This table holds the lattice parameter a, minimum optical phonon frequency and maximum zone-centre phonon frequency without LO shift that I calculated for 8 crystals of space group P2. The calculations were done with MACE-MPA-0 in MACE 0.3.16.

| crystal | a (Å) | min. optical phonon at Γ (cm⁻¹) | max. phonon at Γ, no LO shift (cm⁻¹) |
|---|---|---|---|
| HfSiSnO6 | 5.584 | −61.7 | 957.16 |
| NbSiO4 | 5.459 | −48.6 | 1013.11 |
| Zr3SiGe2O12 | 5.723 | −25.9 | 942.26 |
| LaTa2AlO8 | 4.958 | 32.5 | 810.30 |
| MgTiTa2O8 | 4.711 | 82.6 | 829.56 |
| MgZrTa2O8 | 4.859 | 88.7 | 810.31 |
| MgHfTa2O8 | 4.810 | 90.4 | 819.48 |
| HfTi2SnO8 | 5.515 | 109.2 | 752.59 |

Crystals with a higher minimum optical phonon frequency mostly have a lower maximum zone-centre phonon frequency without LO shift. An exception is MgHfTa2O8: its minimum optical phonon frequency (90.4 cm⁻¹) is higher than that of LaTa2AlO8 (32.5 cm⁻¹), yet its maximum zone-centre phonon frequency without LO shift (819.48 cm⁻¹) is higher than that of LaTa2AlO8 (810.30 cm⁻¹).

A negative entry in the table of phonon frequencies marks an imaginary frequency. I take it as a sign that the structure is unstable in the form I computed.